### Band gap and mean nearest-neighbour distance across crystals of space group R-3

Below are r2SCAN values of band gap and mean nearest-neighbour distance for 13 crystals of space group R-3, obtained with the unnamed plane-wave code. Mean atomic masses derive from the chemical formulas, not from the calculations.

```
crystal	mean atomic mass (u)	band gap (eV)	mean nearest-neighbour distance (Å)
LiAsF6	24.5	6.6	1.79
AlGaO3	28.9	5.0	1.88
AlGaS3	38.6	2.0	2.38
CsAsF6	40.2	6.8	1.91
Ga2S3	47.1	0.8	2.42
MgSiSe3	57.9	1.1	2.50
TiAlBi2O6	58.9	0.0	2.03
BaMo6S8	64.6	0.0	2.46
AlGaSe3	66.7	0.6	2.52
Ba2BiSbO6	70.1	2.3	2.19
Pd2Te3	119.1	0.0	2.72
Zr3Au4	151.7	0.0	2.80
Ta6Nb	168.4	0.0	2.85
```

A larger mean nearest-neighbour distance tends to go with a smaller band gap. The trend does not hold for MgSiSe3 and TiAlBi2O6: with a larger mean nearest-neighbour distance (2.50 Å against 2.03 Å), MgSiSe3 has a larger band gap (1.1 eV against 0.0 eV).